Here we give the densities of states near the Fermi level for 12 crystals that contain copper. These are calculated values, obtained with SCAN in VASP 6.6.1. Before these calculations, all structures were relaxed with a different method, PBE. The mean atomic mass is not a calculated result. It follows directly from the chemical formula.

| crystal | structure | mean atomic mass (u) | DOS within 0.2 eV of the Fermi level (states/eV per atom) |
|---|---|---|---|
| NiCu2Pt | P3m1 | 95.2 | 0.55 |
| TiCu2W | Pmm2 | 89.7 | 0.76 |
| Co3Ni3Cu2 | P4mm | 60.0 | 0.67 |
| CuPbH4 | P4/mmm | 45.8 | 0.20 |
| AlCo2Cu2 | I4/mmm | 54.4 | 0.27 |
| Cu3Pt | Cu3Au type | 96.4 | 0.44 |
| Al4CuPd | P4/mmm | 46.3 | 0.33 |
| Co2CuAg | P-6m2 | 72.3 | 0.50 |
| GaCuS2 | Pmn2_1 | 49.3 | 0.02 |
| RbMnCuN2 | P-4m2 | 46.4 | 0.33 |
| Cu3SiTe | Pmmm | 69.3 | 0.45 |
| CoNiCuPt | P4mm | 94.1 | 0.88 |

In this set, a higher density of states near the Fermi level generally comes with a higher mean atomic mass, although the relation is not strict. Co3Ni3Cu2 goes against the trend when set beside Cu3Pt. Its density of states near the Fermi level is higher, 0.67 states/eV per atom against 0.44 states/eV per atom, while its mean atomic mass is lower, 60.0 u against 96.4 u. Of all the crystals in the table, CoNiCuPt has the highest density of states near the Fermi level (0.88 states/eV per atom) and GaCuS2 has the lowest density of states near the Fermi level (0.02 states/eV per atom).